**Computed change in volume per atom and density of states near the Fermi level of vanadium-doped crystals**

This table gives computed change in volume per atom and density of states near the Fermi level for 14 vanadium-doped crystals. The calculations used PBEsol as implemented in the unnamed plane-wave code.

| crystal | crystal structure | defect | change in volume (%) | DOS within 0.4 eV of the Fermi level (states/eV per atom) |
|---|---|---|---|---|
| Sc4InN3 | P6_3/mmc | V-doped, cell of 48 atoms | -1.368 | 0.29 |
| Rh2WO6 | P4_2/mnm | V-doped, cell of 36 atoms | -1.287 | 0.35 |
| YNbN2 | P6_3/mmc | V-doped, cell of 32 atoms | -0.955 | 0.05 |
| WMo3N4 | Cm | V-doped, cell of 32 atoms | -0.903 | 0.43 |
| TiSi2 | Fddd | V-doped, cell of 36 atoms | -0.879 | 0.35 |
| WMoN2 | P-3m1 | V-doped, cell of 36 atoms | -0.765 | 0.46 |
| Ti | hcp | V-doped, cell of 36 atoms | -0.613 | 1.24 |
| MoSi2 | I4/mmm | V-doped, cell of 27 atoms | -0.600 | 0.21 |
| TiAl2W3C2 | P3m1 | V-doped, cell of 32 atoms | -0.572 | 0.46 |
| Pd | fcc | V-doped, cell of 27 atoms | -0.539 | 1.48 |
| ZrHfTi2N4 | C2/m | V-doped, cell of 32 atoms | -0.488 | 0.40 |
| TiIr3 | Cu3Au type | V-doped, cell of 32 atoms | -0.380 | 0.69 |
| Ru | hcp | V-doped, cell of 36 atoms | -0.081 | 0.81 |
| MnNi3 | Cu3Au type | V-doped, cell of 32 atoms | 0.095 | 1.05 |

Crystals with a larger change in volume per atom tend to have a higher density of states near the Fermi level. The trend is not strict. An exception appears for V-doped MoSi2 and V-doped WMo3N4. Their changes in volume per atom are -0.600 % and -0.903 %, so the change in volume per atom of V-doped MoSi2 is larger. Their densities of states near the Fermi level are 0.21 states/eV per atom and 0.43 states/eV per atom, so the density of states near the Fermi level of V-doped MoSi2 is lower. The change in volume per atom reaches its maximum of 0.095 % for V-doped MnNi3. Its minimum, -1.368 %, belongs to V-doped Sc4InN3. For the 5 crystals that contain nitrogen, the change in volume per atom averages -0.896 %. For the others, it averages -0.540 %.